Values of band gaps were calculated for 10 crystals of space group Imm2 using PBE+D3(BJ) in VASP and are tabulated here. All structures had previously been relaxed with PBEsol. The mean atomic mass is not a calculated result but follows directly from the formula.

| crystal | band gap (eV) | mean atomic mass (u) |
|---|---|---|
| CsRbPbI5Br | 0.000 | 127 |
| Ga2In3SbAs4 | 0.000 | 91 |
| GeSn3C2 | 0.000 | 75 |
| AlGa2SbAs2 | 0.443 | 73 |
| ZnCd2SeS2 | 1.163 | 72 |
| AlGa2As3 | 0.886 | 65 |
| Al3GaInAs5 | 0.968 | 64 |
| Al2BSbAs2 | 0.835 | 56 |
| AlGa2As2N | 0.000 | 55 |
| Si3GeC2 | 0.000 | 30 |

In this set, the band gap does not follow the mean atomic mass in any clear way. Despite a similar mean atomic mass of 56 u for Al2BSbAs2 and 55 u for AlGa2As2N, the two differ in band gap: 0.835 eV against 0.000 eV. PBE+D3(BJ) usually gives band gaps that are smaller than measured values. The calculations say nothing about whether all of these crystals can be made, and some of them exist only on paper.